The table lists 10 crystals of four elements together with their Fermi velocity and mean nearest-neighbour distance. All values were calculated with WC in GPAW.

```
crystal   structure  mean Fermi velocity (×10⁵ m/s)  mean nearest-neighbour distance (Å)
AlBSbAs         R3m                           4.962                               2.3129
IrPbAsP        P3m1                           5.915                               2.4177
RhPbAsP        P3m1                           6.096                               2.4190
OsPbAsP        P3m1                           4.651                               2.4220
GaInSbP        P3m1                           3.364                               2.5515
PtGeTeS         R3m                           8.351                               2.6208
AlCuAgPt       Pmmm                           6.872                               2.6429
TiTaWMo        Cmm2                           3.920                               2.7055
InCuAgPt       Pmmm                           7.528                               2.7731
HfTlIrRu      F-43m                           3.971                               2.7983
```

The Fermi velocity is highest for PtGeTeS (8.351 ×10⁵ m/s) and lowest for GaInSbP (3.364 ×10⁵ m/s). Knowing the mean nearest-neighbour distance of a crystal here tells us little about its Fermi velocity. The two are not clearly related. The 3 crystals that contain platinum have a mean Fermi velocity of 7.584 ×10⁵ m/s. For the rest, the mean is 4.697 ×10⁵ m/s.